This table holds 6 crystals of space group R-3m that contain oxygen. Each row gives the band gap and lattice parameter c, calculated with optB86b-vdW in VASP 6.6.1.

```
crystal  band gap (eV)  c (Å)
ZrHfO4             3.5  17.56
ZrGeO4             1.6  17.87
ZrSiO4             1.5  15.53
InAgO2             0.3  19.00
CoPtO2             0.0  17.85
ZrNbO4             0.0  17.35
```

ZrSiO4 shows the smallest lattice parameter c, 15.53 Å. InAgO2 shows the largest, 19.00 Å. In this table the band gap and the lattice parameter c show no clear relation.